We calculated density and volume per atom for 11 crystals that contain germanium with SevenNet-l3i5, using SevenNet, and put the results in the table below. Just to be clear, the mean atomic mass comes from the formula, not from the calculations.

| crystal | mean atomic mass (u) | density (g/cm³) | volume per atom (Å³) |
|---|---|---|---|
| SiGeO4 (C2/m) | 27.5 | 5.2 | 8.83 |
| TiGeO4 (Cmmm) | 30.7 | 5.0 | 10.22 |
| LiGeBO4 (I-4) | 22.1 | 3.5 | 10.39 |
| Ni2PdPtSiGe3 (Pm) | 83.1 | 9.3 | 14.86 |
| W3SiGe5 (Fmm2) | 104.8 | 11.5 | 15.08 |
| GeSn2N4 (P2_1/m) | 52.3 | 5.5 | 15.77 |
| HfNiGe (half-Heusler) | 103.3 | 10.1 | 17.02 |
| SnGeSiC (Pmn2_1) | 57.9 | 5.6 | 17.31 |
| ZrPtGe (half-Heusler) | 119.6 | 10.0 | 19.96 |
| GeBi2S4 (I-4m2) | 88.4 | 5.8 | 25.13 |
| GeSnPb2 (P3m1) | 151.4 | 7.2 | 35.03 |

GeSnPb2 has the largest volume per atom here, 35.03 Å³. At the other end is SiGeO4, with 8.83 Å³. Roughly speaking, crystals with a higher mean atomic mass tend to have a larger volume per atom too. W3SiGe5 and SnGeSiC don't follow the trend. The mean atomic mass of W3SiGe5 is 104.8 u, that of SnGeSiC 57.9 u, yet W3SiGe5 has the smaller volume per atom: 15.08 Å³ against 17.31 Å³. Of the crystals listed, 3 contain oxygen. Their volume per atom averages 9.81 Å³, against 20.02 Å³ for the remaining ones.